## Computed maximum atomic spin moment and formation energy for crystals that contain nickel

The 19 crystals that contain nickel in the table were treated with PBE in VASP, and their maximum atomic spin moment and formation energy are given as calculated. The mean atomic mass requires no calculation, since the formula alone fixes it.

```
crystal,mean atomic mass (u),max. spin moment of an atom (μB),formation energy (eV/atom)
CaMn2Ni (C2/m),52,3.23,0.143
La11CrNi3Ge6 (Cm),104,3.02,-0.613
Fe3Co2Ni (Cmmm),57,2.78,-0.012
VNiSn (Cmcm),76,1.72,-0.120
Ti2NiCuO6 (R3),31,1.57,-2.030
VCrNi3Sb4 (P6_3/mmc),85,1.45,-0.116
InCo12Ni10Si6 (F-43m),54,1.34,-0.144
TaNiO4 (Cmmm),51,0.90,-1.874
NiPd6Rh21 (P4mm),102,0.82,0.084
LuTiNi11 (Imm2),67,0.20,-0.262
La2Cr7Ni (I4_1md),70,0.01,0.367
Cr4Ni2B (Fd-3m),48,0.00,0.079
Hf4Ni3As6P2 (P-4m2),93,0.00,-0.697
La5In2Ni3 (I2_13),110,0.00,-0.363
Ga8Ni13Ge (C2/m),63,0.00,-0.374
Lu4CoNi2Ge12 (Pmm2),92,0.00,-0.477
Li2Ni3Si (P4_332),36,0.00,-0.337
Nb2GaNi3 (P6_3/mmc),72,0.00,-0.303
Y2Ni12As7 (P-6),67,0.00,-0.536
```

No consistent trend links the maximum atomic spin moment to the formation energy here.